The table below lists the density of states near the Fermi level and work function of 12 films that contain vanadium, all calculated with LDA in VASP 6.6.1. All calculations start from crystal structures relaxed with PBE.

| crystal | crystal structure | film | DOS within 0.2 eV of the Fermi level (states/eV per atom) | work function (eV) |
|---|---|---|---|---|
| TiVO4(010) | Cmmm | 13.2 Å | 0.424 | 5.7 |
| V2BC(110) | P4/mmm | 8.4 Å | 0.447 | 4.9 |
| Ta2VC3(001) | Immm | 18.6 Å | 0.541 | 4.4 |
| TiVSi4(110) | F222 | 8.1 Å | 0.686 | 4.4 |
| V2WGe6(001) | C222 | 19.9 Å | 0.730 | 4.6 |
| V2Cr3B5(001) | – | 7 Å, V at the surface | 0.831 | 4.6 |
| ZrVSi(100) | P4/nmm | 9.2 Å | 0.897 | 4.1 |
| VSi2(0001) | P6_422 | 6.4 Å | 1.084 | 4.4 |
| V3W2(110) | – | 11 Å, W at the surface | 1.086 | 5.3 |
| VPt3(111) | Cu3Au type | 9.0 Å | 1.259 | 5.6 |
| VNiF(11-20) | R3m | 3.9 Å | 1.331 | 4.5 |
| VPt2(010) | Immm | 5.7 Å | 1.552 | 5.0 |

The density of states near the Fermi level does not follow the work function in any obvious way across this set of crystals.